**Band gap and ionisation energy calculated for films that contain silicon**

The values in the table were obtained from r2SCAN calculations in GPAW and cover the band gap and ionisation energy of 6 films that contain silicon. The crystal structures had been relaxed beforehand with PBE.

\begin{tabular}{lrrrr}
\hline
crystal & crystal structure & film & band gap (eV) & ionisation energy (eV) \\
\hline
SiSe2(110) & I-42d & 10.6 Å & 2.2 & 6.461 \\
SiGe(110) & zinc blende & 7.9 Å, H-capped & 1.5 & 4.745 \\
Si3GeSn2(010) & Cm & 4.1 Å, H-capped & 2.0 & 5.128 \\
SiGe3(11-20) & P3m1 & 6.0 Å, H-capped & 2.2 & 5.213 \\
SiO2(001) & P4\_12\_12 & 12.4 Å & 4.3 & 8.438 \\
SiC(110) & zinc blende & 12.4 Å, H-capped & 2.2 & 5.270 \\
\hline
\end{tabular}

The largest band gap in the table was found for SiO2(001) (4.3 eV), the smallest band gap for SiGe(110) (1.5 eV). The band gap and the ionisation energy mostly rose together: crystals with a larger band gap generally showed a higher ionisation energy.